## Volume per atom and formation energy for crystals that contain tungsten

For 10 crystals that contain tungsten, volume per atom and formation energy were calculated with PBEsol, using VASP. The mean atomic mass is not a calculated result. It follows from the formula.

```
crystal,mean atomic mass (u),volume per atom (Å³),formation energy (eV/atom)
Li4WO4 (I4/m),30.6,10.33,-1.99
Li2ZrWO6 (R3),38.5,10.71,-2.64
Zn3WN4 (Pmn2_1),54.5,12.11,-0.34
WTeS6 (P4/mmm),63.0,28.65,0.44
NbIr2WO8 (Pm),65.8,11.09,-1.60
TiCo4W (R-3m),77.9,11.68,-0.18
InWO2 (R-3m),82.7,13.12,-1.19
Nb3Pd4WSi4 (Pm),83.4,14.66,-0.65
Hf2TaNbWC5 (Cm),87.5,11.23,-0.68
TaWSi (Ima2),131.0,15.07,-0.39
```

The volume per atom is largest for WTeS6, at 28.65 Å³, and smallest for Li4WO4, at 10.33 Å³. Crystals with a higher formation energy mostly have a larger volume per atom as well. TiCo4W does not fit this trend. Its formation energy is higher than that of Nb3Pd4WSi4 (−0.18 eV/atom against −0.65 eV/atom), yet its volume per atom is smaller (11.68 Å³ against 14.66 Å³).

Some of these crystals exist only on paper. Calculations like these do not tell whether all of them can be made.